# Films that contain zirconium, calculated work function and density of states near the Fermi level

Calculations with PBE+rVV10L in VASP 6.6.1 gave the work function and density of states near the Fermi level shown here. The set covers 6 films that contain zirconium. Before these calculations, the geometries were relaxed with PBEsol.

| crystal | crystal structure | film | work function (eV) | DOS within 0.2 eV of the Fermi level (states/eV per atom) |
|---|---|---|---|---|
| ZrTiSi2(010) | Pmn2_1 | 20.1 Å | 2.8 | 0.49 |
| Zr3Hf2C5(110) | – | 8 Å, Hf at the surface | 3.8 | 0.49 |
| ZrC(110) | – | 8 Å, Zr at the surface | 3.6 | 0.47 |
| ZrCuSiP(100) | P4/nmm | 3.6 Å | 4.7 | 0.41 |
| ZrN(10-10) | NiAs type | 8.2 Å | 4.1 | 0.40 |
| ZrSi2(001) | Cmcm | 7.3 Å | 4.3 | 0.38 |

A larger work function usually goes with a lower density of states near the Fermi level in this table. Zr3Hf2C5(110) goes against this. Its work function is larger than that of ZrC(110) (3.8 eV against 3.6 eV). Yet its density of states near the Fermi level is higher (0.49 states/eV per atom against 0.47 states/eV per atom).